A table of computed band gap and Debye temperature for crystals that contain selenium

Using PBE in VASP, we computed the band gap and Debye temperature of 6 crystals that contain selenium. The table summarizes these results.

| crystal | band gap (eV) | elastic Debye temperature (K) |
|---|---|---|
| YSe (rock salt) | 0.00 | 264.2 |
| Zn3HgSeS3 (P3m1) | 0.74 | 256.2 |
| Zn2CdSe3 (P3m1) | 0.68 | 229.4 |
| Zn2Hg2SeS3 (Pmm2) | 0.27 | 217.2 |
| Mg2Cd2TeSe3 (Cm) | 1.02 | 196.9 |
| ZnHgTeSe (P3m1) | 0.00 | 172.9 |

The band gap and the Debye temperature show no clear relation in this table.